Films that contain oxygen: calculated electron affinity, band gap and ionisation energy

For 8 films that contain oxygen, the electron affinity, band gap and ionisation energy were calculated with PBE+D3(BJ) using CP2K and are given below. The geometries were taken from an earlier relaxation with PBE.

```json
[
  {"crystal": "LaLuO3(100)", "crystal structure": "Pnma", "film": "6.0 Å", "electron affinity (eV)": 2.2, "band gap (eV)": 2.91, "ionisation energy (eV)": 5.09},
  {"crystal": "La2O3(0001)", "crystal structure": "P-3m1", "film": "12.4 Å", "electron affinity (eV)": 1.5, "band gap (eV)": 4.06, "ionisation energy (eV)": 5.57},
  {"crystal": "LiAlO2(11-20)", "crystal structure": "R-3m", "film": "8.5 Å", "electron affinity (eV)": 2.3, "band gap (eV)": 3.53, "ionisation energy (eV)": 5.86},
  {"crystal": "MgSiO3(001)", "crystal structure": "C2/m", "film": "22.2 Å", "electron affinity (eV)": 3.6, "band gap (eV)": 2.55, "ionisation energy (eV)": 6.13},
  {"crystal": "NaSbO3(10-11)", "crystal structure": "R-3", "film": "13.5 Å", "electron affinity (eV)": 4.6, "band gap (eV)": 1.68, "ionisation energy (eV)": 6.31},
  {"crystal": "Lu2O3(0001)", "crystal structure": "P-3m1", "film": "5.8 Å", "electron affinity (eV)": 3.0, "band gap (eV)": 3.40, "ionisation energy (eV)": 6.44},
  {"crystal": "SiO2(110)", "crystal structure": "C222_1", "film": "13.2 Å", "electron affinity (eV)": 4.9, "band gap (eV)": 1.70, "ionisation energy (eV)": 6.56},
  {"crystal": "CsLiTeO4(100)", "crystal structure": "I-4", "film": "12.1 Å", "electron affinity (eV)": 3.9, "band gap (eV)": 2.71, "ionisation energy (eV)": 6.61}
]
```

The band gap and the electron affinity tend to run in opposite directions: a larger band gap usually comes with a smaller electron affinity. LiAlO2(11-20) does not follow this tendency: its band gap is larger than that of LaLuO3(100) (3.53 eV compared with 2.91 eV), yet its electron affinity is larger (2.3 eV compared with 2.2 eV).